For this exercise, the formation energy and bulk modulus of 9 crystals of four elements were calculated with PET-OMat-S, using UPET 0.3.1, and collected in the table below.

```
crystal      structure  formation energy (eV/atom)  bulk modulus (GPa)
Ta2NbCN2          Ima2                       −0.89                 291
Ti4Ni4Si3Ge         Pm                       −0.78                 164
Al2Ga2PN3        I-42m                       −0.66                 138
Sc2Nb2AgAu          P1                       −0.13                 102
FeNiTeSe         P-6m2                       −0.07                  73
GaInAsP         Pmn2_1                       −0.29                  60
RbKLu2S4          C2/m                       −1.86                  45
Zn3CdHgTe5          Cm                       −0.40                  39
BaHg2SnSe4        I222                       −0.69                  30
```

The formation energy was highest for FeNiTeSe and lowest for RbKLu2S4, with values of −0.07 eV/atom and −1.86 eV/atom. Sorting the crystals by bulk modulus left their formation energy values in no recognisable order.